For 18 films with (11-20) faces, the ionisation energy, band gap and electron affinity were calculated with PBEsol+D3(BJ) in GPAW and are given in the table. The crystal structures were relaxed beforehand with PBEsol.

\begin{tabular}{lrrrrr}
\hline
crystal & crystal structure & film & ionisation energy (eV) & band gap (eV) & electron affinity (eV) \\
\hline
Mg4AlSb(11-20) & R-3m & 4.7 Å & 3.8 & 0.40 & 3.357 \\
Ge3Sn(11-20) & P3m1 & 8.3 Å, H-capped & 4.6 & 1.11 & 3.509 \\
In2SbP(11-20) & R3m & 6.6 Å & 4.8 & 0.29 & 4.504 \\
MgSiAs2(11-20) & P3m1 & 8.0 Å & 4.9 & 0.61 & 4.309 \\
AlGaSbAs(11-20) & R3m & 8.4 Å & 4.9 & 0.79 & 4.140 \\
Ga2AsN(11-20) & P3m1 & 7.1 Å & 4.9 & 0.63 & 4.304 \\
Ga2AsP(11-20) & P3m1 & 7.8 Å & 5.3 & 1.55 & 3.774 \\
AlAs(11-20) & wurtzite & 10.0 Å & 5.4 & 1.53 & 3.838 \\
Zn2Hg2TeS3(11-20) & – & 8 Å, Te at the surface & 5.4 & 1.47 & 3.972 \\
GaInP2(11-20) & P3m1 & 6.0 Å & 5.5 & 1.07 & 4.436 \\
TlAgSe2(11-20) & R3m & 4.3 Å & 5.5 & 1.03 & 4.509 \\
Al2GaAsP2(11-20) & P3m1 & 3.9 Å & 5.6 & 1.99 & 3.658 \\
ZnHgS2(11-20) & – & 8 Å, S at the surface & 5.9 & 1.42 & 4.463 \\
MgZn2SeS2(11-20) & P3m1 & 5.9 Å & 6.0 & 2.53 & 3.456 \\
MgCdTeS(11-20) & P3m1 & 4.3 Å & 6.1 & 2.80 & 3.352 \\
ZnS(11-20) & wurtzite & 5.7 Å & 6.2 & 2.79 & 3.438 \\
Li2IBr(11-20) & – & 8 Å, I at the surface & 6.8 & 4.55 & 2.243 \\
LiBr(11-20) & – & 8 Å, Br at the surface & 7.2 & 5.04 & 2.163 \\
\hline
\end{tabular}

The largest electron affinity in the table belongs to TlAgSe2(11-20) (4.509 eV), the smallest to LiBr(11-20) (2.163 eV). The tendency is clear but not strict: a larger band gap usually means a smaller electron affinity. Compare Zn2Hg2TeS3(11-20) with Mg4AlSb(11-20): band gap 1.47 eV against 0.40 eV, electron affinity 3.972 eV against 3.357 eV. The band gap of Zn2Hg2TeS3(11-20) is larger, yet its electron affinity is larger. The trend fails for ZnHgS2(11-20) and AlGaSbAs(11-20) as well: although ZnHgS2(11-20) has the larger band gap of the two (1.42 eV, compared with 0.79 eV for AlGaSbAs(11-20)), its electron affinity of 4.463 eV is larger than the 4.140 eV of AlGaSbAs(11-20).